Each row below is one of 10 point defects in crystals that contain nitrogen, with its outward shift of the neighbours and gap between filled and empty levels as calculated by VASP 6.6.1 using LDA.

| crystal | crystal structure | defect | mean outward shift of neighbours (Å) | gap between filled and empty levels (eV) |
|---|---|---|---|---|
| GaInN2 | P3m1 | In-on-Ga antisite, cell of 36 atoms | 0.156 | 0.4 |
| ScAl5N6 | R3 | N vacancy (site 1 of 4), cell of 23 atoms | -0.029 | 0.0 |
| Si3Ge3N8 | Pm | Si-on-Ge antisite (site 1 of 3), cell of 28 atoms | -0.072 | 3.5 |
| Si5GeN8 | Pm | Si vacancy (site 3 of 5), cell of 27 atoms | 0.372 | 0.0 |
| AlGaPN | P3m1 | N vacancy (next to 4 Al), −1% biaxial strain in the (0001) plane, cell of 31 atoms | 0.012 | 0.0 |
| YSc2N3 | P4/mmm | Y-on-Sc antisite (site 3 of 3), cell of 48 atoms | 0.063 | 0.0 |
| YScN2 | C2/m | N vacancy (next to 3 Sc and 3 Y), cell of 23 atoms | 0.071 | 0.0 |
| Lu3In2N5 | C2/m | N vacancy (site 3 of 3), cell of 29 atoms | -0.006 | 0.0 |
| Mg2SiGeN4 | P2_1 | Ge-on-Si antisite, cell of 32 atoms | 0.091 | 3.6 |
| YAl2In2N5 | R3m | Al-on-In antisite (site 2 of 2), cell of 40 atoms | -0.133 | 1.1 |

In this table, gap between filled and empty levels and outward shift of the neighbours do not appear to be related in any clear way. The outward shift of the neighbours spans from -0.133 Å for the Al-on-In antisite in YAl2In2N5 up to 0.372 Å for the Si vacancy in Si5GeN8.